### The shear modulus and density of crystals that contain indium

We calculated the shear modulus and density of 9 crystals that contain indium with PET-OMAD-S, using UPET, and collect the results here.

```
crystal,shear modulus (GPa),density (g/cm³)
YSc3InN5 (I4mm),130,5.6
Ti6AlInC2 (Pmma),86,5.2
MgIn2GeN4 (I-4),65,5.9
Al3InAs2N2 (P-4m2),39,4.7
Ga2InSbAs2 (I-4m2),28,5.5
AlIn3As3P (Pm),28,5.0
AlIn4As5 (Cm),26,5.3
Li2MgIn (Heusler),21,3.5
KInBr2 (P-3m1),6,3.7
```

The density is highest for MgIn2GeN4, with 5.9 g/cm³, and lowest for Li2MgIn, with 3.5 g/cm³. The shear modulus and the density tend to move in the same direction here, so crystals with a higher shear modulus generally have a higher density. The trend does not hold for Al3InAs2N2 and AlIn4As5. With 39 GPa against 26 GPa, Al3InAs2N2 has the higher shear modulus, and still its density, at 4.7 g/cm³, is lower than that of AlIn4As5, at 5.3 g/cm³.